The lattice parameter a and band gap of 10 crystals of space group Imm2 that contain tellurium were calculated with LDA in SIESTA and are tabulated below. Mean atomic masses derive from the formulas, not from the calculations.

| crystal | a (Å) | mean atomic mass (u) | band gap (eV) |
|---|---|---|---|
| CdHg4Te5 | 4.5785 | 155 | 0.000 |
| Cd4HgTe5 | 4.5239 | 129 | 0.434 |
| Hg5Te4Se | 4.5146 | 159 | 0.000 |
| ZnCd2Hg2Te5 | 4.5102 | 133 | 0.173 |
| MnZnCdTe3 | 4.4047 | 103 | 0.199 |
| In2Te3 | 4.3342 | 122 | 0.000 |
| Cu2GeTe3 | 4.2834 | 97 | 0.000 |
| TaW3Te8 | 3.5395 | 146 | 0.000 |
| Nb2TeS3 | 3.3160 | 68 | 0.000 |
| Mo2TeS3 | 3.2183 | 69 | 0.282 |

The largest lattice parameter a, 4.5785 Å, belongs to CdHg4Te5, the smallest, 3.2183 Å, to Mo2TeS3. The lattice parameter a broadly follows the mean atomic mass: crystals whose mean atomic mass is higher mostly have a larger lattice parameter a. Although the mean atomic mass of TaW3Te8 is higher than that of MnZnCdTe3 (146 u against 103 u), its lattice parameter a is smaller (3.5395 Å against 4.4047 Å). Crystals that contain mercury, 4 in number, average a lattice parameter a of 4.5318 Å, the others 3.8494 Å.